Computed bulk modulus and refractive index of crystals that contain gallium

The table below lists the bulk modulus and refractive index of 10 crystals that contain gallium. All values were calculated with PBEsol in the unnamed plane-wave code.

| crystal | structure | bulk modulus (GPa) | long-wavelength refractive index |
|---|---|---|---|
| Al2Ga4As3P3 | P1 | 78 | 3.29 |
| Al5GaAs3P3 | Cm | 79 | 3.05 |
| MgGa2Te2Se2 | C2 | 33 | 2.86 |
| Al2Ga3InAsN5 | P3 | 153 | 2.67 |
| AlGaAg2O4 | P-3m1 | 163 | 2.49 |
| GaCuO2 | P6_3/mmc | 168 | 2.46 |
| Li2Ga2SeS3 | C2 | 45 | 2.30 |
| Na2AlGaS4 | I-4 | 36 | 2.11 |
| Cs2LiGaH6 | P-3m1 | 21 | 2.00 |
| SrAlGaGe2O8 | P3 | 87 | 1.71 |

Among these crystals the bulk modulus is highest for GaCuO2 and lowest for Cs2LiGaH6, with values of 168 GPa and 21 GPa. The bulk modulus does not follow the refractive index in any clear way across the crystals listed. Of the crystals listed, 3 contain oxygen. Their mean bulk modulus is 139 GPa, while that of the others is 64 GPa.